This table gives calculated values, not measured ones: the formation energy and density of states near the Fermi level of 11 crystals that contain tin, obtained with PBE in VASP. The calculations do not produce the mean atomic mass. It comes directly from the chemical formula.

| crystal | structure | formation energy (eV/atom) | DOS within 0.2 eV of the Fermi level (states/eV per atom) | mean atomic mass (u) |
|---|---|---|---|---|
| Nb3Ge2SnC2 | P3m1 | 0.402 | 0.749 | 70.8 |
| InSn5 | F222 | 0.041 | 0.510 | 118.1 |
| Sc2CuSnN4 | P-6m2 | -0.486 | 0.436 | 41.0 |
| CuPdSn | I4/mmm | -0.263 | 0.374 | 96.2 |
| Cu6PdSn | P4/mmm | -0.025 | 0.332 | 75.8 |
| NbSn2O6 | P-3m1 | -1.756 | 0.331 | 47.4 |
| Cu2Ag3PdSn2 | Pm | -0.055 | 0.307 | 99.3 |
| SnPb7 | Pmm2 | 0.228 | 0.292 | 196.1 |
| LiAuSn | P6_3/mmc | -0.441 | 0.279 | 107.5 |
| Li2AgSn | F-43m | -0.377 | 0.273 | 60.1 |
| SnC7 | Pmm2 | 1.051 | 0.062 | 25.3 |

Nb3Ge2SnC2 has the highest density of states near the Fermi level in the table, at 0.749 states/eV per atom, and SnC7 the lowest, at 0.062 states/eV per atom. Across these crystals, knowing the mean atomic mass tells little about the density of states near the Fermi level.